# Results for crystals of space group P1: volume per atom, shear modulus and bulk modulus

Listed are 15 crystals of space group P1 with their volume per atom, shear modulus and bulk modulus, each calculated with MACE-MPA-0 in MACE.

```
crystal         volume per atom (Å³)  shear modulus (GPa)  bulk modulus (GPa)
ZrHf2Sn3N8                     15.54                21.75                  75
SiGeSO3                        17.55                23.92                  30
GaIn5As4N2                     23.11                26.48                  68
NiPd5Sn8                       20.76                29.86                  87
Al5Sb3AsP                      26.25                29.88                  61
KBa2Na3Sn2O8                   16.77                30.04                  50
MgZnCdO3                       13.75                30.40                  99
Li2Sc2SiGe3O12                 12.30                43.07                 101
YInSiGeO7                      13.41                50.97                 126
Li2TiCoO4                       9.27                59.28                 112
Mg4SiGe3N8                     12.56                61.16                 133
Y2TaNbO8                       12.40                70.84                 145
Zn4SiGe2SnN8                   12.04                85.94                 163
ZnBe10CdO12                     8.18                90.18                 172
Ta5NbC2N                       13.87               105.78                 277
```

No crystal in the table exceeds the volume per atom of Al5Sb3AsP (26.25 Å³), and none falls below that of ZnBe10CdO12 (8.18 Å³). A higher bulk modulus mostly goes with a smaller volume per atom. An exception is Ta5NbC2N: its bulk modulus is higher than that of Li2TiCoO4 (277 GPa against 112 GPa), yet its volume per atom is larger (13.87 Å³ against 9.27 Å³). For the 3 crystals that contain zinc, the volume per atom averages 11.32 Å³. The remaining crystals average 16.15 Å³.